Table of maximum gap near the Fermi level, outward shift of the neighbours and maximum shift of a host atom: point defects in crystals that contain fluorine

The table lists 12 point defects in crystals that contain fluorine with their maximum gap near the Fermi level, outward shift of the neighbours and maximum shift of a host atom, all calculated with PBEsol in Quantum ESPRESSO 7.5.

```
crystal	crystal structure	defect	max. gap near the Fermi level (eV)	mean outward shift of neighbours (Å)	max. shift of a host atom (Å)
BaZnAsF	P4/nmm	Ba vacancy, cell of 31 atoms	0.3	0.2	0.2
BaCdPF	P4/nmm	Ba vacancy, cell of 31 atoms	1.2	0.3	0.3
CsHgF3	P4/mmm	Hg vacancy, −1.2% biaxial strain in the (001) plane, cell of 29 atoms	1.6	0.2	0.3
CsRbKCrF6	F-43m	Rb vacancy, cell of 39 atoms	2.4	0.2	0.2
K4PtGeF12	P-3m1	K vacancy (site 2 of 2), cell of 35 atoms	2.6	0.1	0.2
CaCdF4	R-3m	F vacancy (next to 3 Ca and 1 Cd), cell of 23 atoms	3.8	0.1	0.3
Ba3CdF8	Pm	Ba vacancy (site 1 of 3), cell of 23 atoms	5.0	0.2	0.4
CsKF2	P4/mmm	Cs vacancy, cell of 31 atoms	5.3	0.1	0.2
Li6MgF8	Fm-3m	F vacancy (5-fold site), cell of 29 atoms	5.4	0.1	0.1
LiF	I4/mmm	F vacancy, −1.6% biaxial strain in the (001) plane, cell of 31 atoms	5.9	0.0	0.0
RbMgF3	P6_3/mmc	Rb vacancy (site 1 of 2), cell of 29 atoms	7.0	0.0	0.1
CsRbNaScF6	F-43m	Na vacancy, cell of 39 atoms	7.2	0.0	0.2
```

On the whole, the outward shift of the neighbours falls as the maximum gap near the Fermi level rises: where the maximum gap near the Fermi level is larger, the outward shift of the neighbours tends to be smaller. This does not hold for the Ba vacancy in Ba3CdF8 against the K vacancy in K4PtGeF12. With 5.0 eV its maximum gap near the Fermi level is larger than the 2.6 eV of the K vacancy in K4PtGeF12, but its outward shift of the neighbours is larger: 0.2 Å compared with 0.1 Å. Of the crystals in the table, the Na vacancy in CsRbNaScF6 has the largest maximum gap near the Fermi level, 7.2 eV, and the Ba vacancy in BaZnAsF the smallest, 0.3 eV. Taking only the 3 crystals that contain barium, the mean maximum gap near the Fermi level comes to 2.2 eV, against 4.6 eV for the remaining ones.